The following 6 crystals of space group P4/mmm that contain carbon are listed with their maximum atomic spin moments, as calculated with LDA in the program FLEUR. Before these calculations, the structures were relaxed with a different method, PBE. The mean atomic mass in the table is not a result of the calculations but follows directly from the chemical formula.

```
crystal   mean atomic mass (u)  max. spin moment of an atom (μB)
SrFeCO2                   37.5                             1.815
Mn6Zn2CN                  48.6                             1.442
FeCo2SnC                  60.9                             0.000
Mn6Hg2CN                  75.7                             2.501
GdY2SbC                   93.8                             6.885
Gd2YSbC                  107.4                             6.898
```

There is a tendency for a larger maximum atomic spin moment to go with a higher mean atomic mass. One counterexample is SrFeCO2, whose maximum atomic spin moment of 1.815 μB is larger than that of FeCo2SnC (0.000 μB), although its mean atomic mass, 37.5 u, is lower than the 60.9 u of FeCo2SnC.